Crystals that contain zinc and their calculated mean nearest-neighbour distance, formation energy and density

The table below lists the mean nearest-neighbour distance, formation energy and density of 9 crystals that contain zinc, all calculated with PBEsol in Quantum ESPRESSO 7.5.

```
crystal            mean nearest-neighbour distance (Å)  formation energy (eV/atom)  density (g/cm³)
Mg2Zn5O7 (R3m)                                    1.97                     -1.8022            4.895
ZnCu2SnO4 (P-3m1)                                 1.88                     -0.8581            5.975
ZnSn3 (P6_3/mmc)                                  3.16                      0.0924            7.380
CaZnO2 (P3m1)                                     2.02                     -2.1033            3.966
CaZnAg (C2/m)                                     2.77                     -0.2951            5.606
MnZn4 (Im-3m)                                     2.44                      0.3940            5.889
Y4MgZnSe8 (F-43m)                                 2.61                     -1.5936            4.775
MgZnPbSe3 (P3m1)                                  2.58                     -0.6675            5.244
Zn3Cd2Te4Se (R3m)                                 2.63                     -0.4069            5.743
```

If we compare two crystals, the one with the higher formation energy will in most cases also have the higher density. One exception: CaZnAg has a higher formation energy than ZnCu2SnO4 (-0.2951 eV/atom against -0.8581 eV/atom), while its density is lower (5.606 g/cm³ against 5.975 g/cm³). If we take the 3 crystals that contain oxygen, their formation energy averages -1.5879 eV/atom. For the rest of the table the average is -0.4128 eV/atom.

Some of these crystals exist only on paper, and calculations like these do not show which of them can be made.